Computed layer spacing and ionisation energy of sheets that contain sulfur

We report the layer spacing and ionisation energy of 12 sheets that contain sulfur. All values were obtained from PBE+D3(BJ) calculations performed with VASP.

```
crystal,form,layer spacing (Å),ionisation energy (eV)
In2S3,2 layers,8.9754,6.7
ZrSnS4,3 layers,5.7893,6.5
HfSnS4,3 layers,5.8279,6.5
GeSnS4,3 layers,5.7998,6.4
Hf2TiSnS8,2 layers,5.7623,6.3
TiSn2Se2S4,2 layers,5.8846,5.8
ZrHf2Se3S3,2 layers,5.9731,5.7
GeSnSe2S2,3 layers,5.8740,5.7
GeS2,4 layers,5.4460,5.6
ZrHfSe3S,2 layers,6.0283,5.6
Au2WS4,3 layers,5.1669,5.1
WMoSe2S2,3 layers,6.2556,5.0
```

For the crystals listed, the layer spacing shows no evident dependence on the ionisation energy. Of all entries, In2S3 shows the highest ionisation energy, 6.7 eV, whereas the ionisation energy of WMoSe2S2, 5.0 eV, is the lowest.